For 10 crystals of space group C2/m, the volume per atom and density were calculated with EAM in LAMMPS and are given in the table. The formula alone determines the mean atomic mass given in the table.

```
crystal,volume per atom (Å³),mean atomic mass (u),density (g/cm³)
FeNi4,10.64,58,9.070
Fe4Ni3Pt,11.45,74,10.782
Co2Cu2Ag,12.87,71,9.106
CuAu,14.57,130,14.846
AgPt4,15.07,178,19.570
Al7Ni,15.21,31,3.378
W2Mo3,15.82,131,13.761
W3Mo2,15.87,149,15.557
W5Mo2,15.88,159,16.599
TiAl5,16.98,30,2.979
```

In this table, mean atomic mass and volume per atom show no clear relation. The largest volume per atom in the table belongs to TiAl5 (16.98 Å³), the smallest to FeNi4 (10.64 Å³).